Notes on net spin moment per atom and formation energy in crystals of three elements

Calculated net spin moment per atom and formation energy for 8 crystals of three elements (PBEsol, GPAW). The mean atomic mass is not a calculated result but follows from the formula.

```
crystal           net moment per atom (μB)  mean atomic mass (u)  formation energy (eV/atom)
TiCoF6 (P4/mmm)                      0.375                  27.6                     -2.7061
MnCuF4 (Cmmm)                        0.667                  32.4                     -1.8719
Fe2CoO4 (spinel)                     0.714                  33.5                     -1.1064
Cu2SnO4 (spinel)                     0.286                  44.3                     -0.8629
FeNiAs (P-62m)                       0.456                  63.2                     -0.1722
YFeNi4 (P-6m2)                       0.642                  63.3                     -0.2420
Cr3Te2Se (P-6m2)                     1.961                  81.7                      0.0579
CoNiW4 (R-3m)                        0.160                 142.2                      0.7518
```

Of all entries, Cr3Te2Se shows the largest net spin moment per atom (1.961 μB) and CoNiW4 the smallest (0.160 μB). No clear trend links the formation energy to the net spin moment per atom here.